Calculated formation energy and volume per atom for crystals of three elements

Recorded below are the formation energy and volume per atom of 7 crystals of three elements. Every value was calculated with r2SCAN using the unnamed code.

```
crystal   structure  formation energy (eV/atom)  volume per atom (Å³)
Zr3HfO8        Pmmm                     -3.6982                 10.93
ThAlPt2        Cmcm                     -1.1224                 20.34
SrPd2Ge2     I4/mmm                     -0.7353                 19.92
In2SbAs         R3m                     -0.2920                 31.81
Co2CuGe2       Pmma                     -0.0702                 12.58
TaW12Mo         P-1                     -0.0368                 16.01
Cu2AgIr        P3m1                      0.1792                 13.77
```

The volume per atom ranges from 10.93 Å³ for Zr3HfO8 to 31.81 Å³ for In2SbAs. Between formation energy and volume per atom the table reveals no consistent trend.